For 12 point defects in crystals that contain oxygen, the following table gives the distance to the site's neighbours, maximum atomic spin moment and maximum gap near the Fermi level as calculated with PBE in the unnamed code.

\begin{tabular}{lrrrrr}
\hline
crystal & crystal structure & defect & mean distance to neighbours (Å) & max. spin moment of an atom (μB) & max. gap near the Fermi level (eV) \\
\hline
AlGaO3 & R-3 & 7.14\% Zn & 2.063 & 0.12 & 3.386 \\
Al5HO8 & P6\_3mc & Si-doped, cell of 28 atoms & 2.031 & 0.15 & 3.126 \\
YScTa2O8 & P2 & 6.25\% F & 2.235 & 0.17 & 3.894 \\
GaBO3 & R-3c & Cd-doped, cell of 40 atoms & 2.048 & 0.19 & 2.527 \\
Li2PdO2 & Immm & F-doped, cell of 45 atoms & 2.103 & 0.25 & 0.348 \\
MgSeO4 & Cmcm & Nb-doped, cell of 36 atoms & 1.851 & 0.25 & 2.900 \\
MgZn2O3 & P3m1 & Au-doped, cell of 36 atoms & 2.262 & 0.32 & 0.764 \\
TaNbAl2N4O2 & P1 & 6.25\% C & 1.983 & 0.39 & 1.418 \\
La2O3 & P-3m1 & 5.56\% P & 2.779 & 0.42 & 2.405 \\
YTaO4 & P2\_1 & N-doped, cell of 24 atoms & 2.079 & 0.52 & 2.222 \\
Na2CoSnO4 & C2/m & Sb-doped, cell of 32 atoms & 2.297 & 2.30 & 0.247 \\
Fe2PbAs2H2O10 & C2/m & 25\% Pt & 2.036 & 3.71 & 0.303 \\
\hline
\end{tabular}

Looking down the maximum gap near the Fermi level column, the largest value belongs to YScTa2O8 with 6.25% F (3.894 eV) and the smallest to Sb-doped Na2CoSnO4 (0.247 eV). A larger maximum atomic spin moment mostly goes with a smaller maximum gap near the Fermi level in this table, although the trend is not strict.

La2O3 with 5.56% P goes against this: its maximum atomic spin moment is larger than that of F-doped Li2PdO2 (0.42 μB against 0.25 μB), yet its maximum gap near the Fermi level is larger (2.405 eV against 0.348 eV). N-doped YTaO4 is a further exception. Its maximum atomic spin moment is larger than that of Au-doped MgZn2O3 (0.52 μB against 0.32 μB), yet its maximum gap near the Fermi level is larger than that of Au-doped MgZn2O3 (2.222 eV against 0.764 eV).